Values: band gaps of 9 crystals that contain yttrium, obtained from HSE06 calculations run in the unnamed plane-wave code. All structures had been relaxed with PBEsol first. Unlike the other columns, the mean atomic mass is fixed by the formula.

| crystal | structure | band gap (eV) | mean atomic mass (u) |
|---|---|---|---|
| Y2ScGaN4 | R3m | 1.535 | 43.6 |
| YSc2In2N5 | R-3m | 2.464 | 47.8 |
| Lu4Y2O9 | R3 | 5.833 | 68.1 |
| LaYNb2O8 | C2 | 5.128 | 45.1 |
| LaYO3 | R3c | 5.791 | 55.2 |
| Ba2YNbO6 | P4/mmm | 1.445 | 55.2 |
| YNiBi | half-Heusler | 0.325 | 118.9 |
| YSc2In3N6 | Imm2 | 1.580 | 50.6 |
| YNbO4 | P-4m2 | 3.159 | 41.0 |

At the extremes of band gap stand Lu4Y2O9 with 5.833 eV and YNiBi with 0.325 eV. Sorting by mean atomic mass gives no clear order in band gap. Mean band gap: 4.271 eV for the 5 crystals that contain oxygen, 1.476 eV for the rest.